## Debye temperature and volume per atom for a set of crystals that contain platinum

For 11 crystals that contain platinum I computed the Debye temperature and volume per atom with PET-OMat-S in UPET 0.3.1, and the results are collected in the table below.

| crystal | elastic Debye temperature (K) | volume per atom (Å³) |
|---|---|---|
| Fe6NiPtB8 (C2) | 617 | 8.38 |
| Co2PdPt (Pmmm) | 364 | 13.37 |
| CoPt6IrSi8 (Cm) | 354 | 14.76 |
| MnFe3Co2Pt2 (Pmmm) | 349 | 12.90 |
| Pt3IrSi4 (Cm) | 347 | 15.06 |
| Li2AlPt (F-43m) | 317 | 13.80 |
| Al2NiPt5 (I4/mmm) | 315 | 14.51 |
| NiPt3Si3Ge (Pm) | 312 | 14.93 |
| FePt3 (Cu3Au type) | 288 | 14.91 |
| PtW (P4/nmm) | 276 | 15.79 |
| PtBi (CsCl type) | 115 | 21.82 |

The volume per atom spans from 8.38 Å³ for Fe6NiPtB8 up to 21.82 Å³ for PtBi. On the whole, a higher Debye temperature goes along with a smaller volume per atom in this set. This does not hold for CoPt6IrSi8 and Li2AlPt: the Debye temperature of CoPt6IrSi8 is higher (354 K compared with 317 K), but its volume per atom is larger, 14.76 Å³ against 13.80 Å³. The mean volume per atom is 12.06 Å³ over the 3 crystals that contain iron and 15.50 Å³ over the others.